Computed lattice parameter b and volume per atom of some crystals of space group P2_1/m that contain sulfur

Calculations with PET-OMAD-S in UPET give the lattice parameter b and volume per atom of the 9 crystals of space group P2_1/m that contain sulfur collected in the table.

<table>
<tr><th>crystal</th><th>b (Å)</th><th>volume per atom (Å³)</th></tr>
<tr><td>Mo2SbS2</td><td>3.16</td><td>18.4</td></tr>
<tr><td>NbMoS3</td><td>3.22</td><td>16.6</td></tr>
<tr><td>ZrTiS4</td><td>3.61</td><td>18.1</td></tr>
<tr><td>ZrHfS4</td><td>3.71</td><td>19.3</td></tr>
<tr><td>Pt2TeS</td><td>3.79</td><td>20.2</td></tr>
<tr><td>InBiS2</td><td>3.87</td><td>26.2</td></tr>
<tr><td>In6S7</td><td>3.88</td><td>22.6</td></tr>
<tr><td>AgBi2S3Cl</td><td>3.98</td><td>22.6</td></tr>
<tr><td>BaCSNCl</td><td>4.58</td><td>22.6</td></tr>
</table>

No crystal in the table exceeds InBiS2 in volume per atom, which reaches 26.2 Å³ there, and none falls below NbMoS3, at 16.6 Å³. As a rule, though not always, the crystals whose lattice parameter b is larger are also those whose volume per atom is larger. Not every pair fits, however. For AgBi2S3Cl and InBiS2 the lattice parameter b is 3.98 Å and 3.87 Å, and the volume per atom is 22.6 Å³ and 26.2 Å³, so the larger lattice parameter b here goes with the smaller volume per atom.